Values of minimum direct gap and ionisation energy for 6 films with (100) faces that contain oxygen are given below. They were computed with the unnamed plane-wave code using PBE.

| crystal | crystal structure | film | minimum direct gap (eV) | ionisation energy (eV) |
|---|---|---|---|---|
| Al2O3(100) | C2/m | 5.8 Å | 4.2 | 7.0 |
| SnSiO4(100) | I-4 | 5.3 Å | 2.6 | 7.7 |
| Mg2SnO4(100) | Pbam | 13.0 Å | 1.8 | 6.5 |
| CdSn2O3(100) | C2/m | 4.6 Å | 1.0 | 4.4 |
| In2O3(100) | C2/m | 19.3 Å | 0.9 | 6.5 |
| Na3BiO4(100) | I-42m | 10.5 Å | 0.8 | 5.9 |

Ionisation energy ranges from 4.4 eV for CdSn2O3(100) to 7.7 eV for SnSiO4(100). Crystals with a higher ionisation energy tend to have a larger minimum direct gap. SnSiO4(100) and Al2O3(100) do not follow this tendency. The ionisation energy of SnSiO4(100) is higher (7.7 eV vs. 7.0 eV), yet its minimum direct gap is smaller than that of Al2O3(100) (2.6 eV vs. 4.2 eV).